**Net spin moment per atom and density of states near the Fermi level for crystals that contain molybdenum**

The table lists 9 crystals that contain molybdenum with their net spin moment per atom and density of states near the Fermi level. All values were calculated with PBEsol in CP2K 2026.2. Before these calculations, all structures were relaxed with PBE.

| crystal | net moment per atom (μB) | DOS within 0.2 eV of the Fermi level (states/eV per atom) |
|---|---|---|
| Au7Mo (Im-3m) | 0.00 | 1.2 |
| Fe5Mo3 (Im-3m) | 1.21 | 1.0 |
| TaMoO4 (Cmmm) | 0.00 | 0.9 |
| CrMoN2 (R-3m) | 0.70 | 0.6 |
| MnMoN (I-4m2) | 0.71 | 0.5 |
| Ba2CoMoO6 (Fm-3m) | 0.30 | 0.5 |
| Ba2MoPbO6 (P4/mmm) | 0.00 | 0.4 |
| Ba2MoGeO6 (P4/mmm) | 0.00 | 0.4 |
| Ba2FeMoO6 (Fm-3m) | 0.40 | 0.2 |

No clear link between the density of states near the Fermi level and the net spin moment per atom appears in these data. For the 5 crystals that contain oxygen, the net spin moment per atom averages 0.14 μB. For all others it averages 0.66 μB.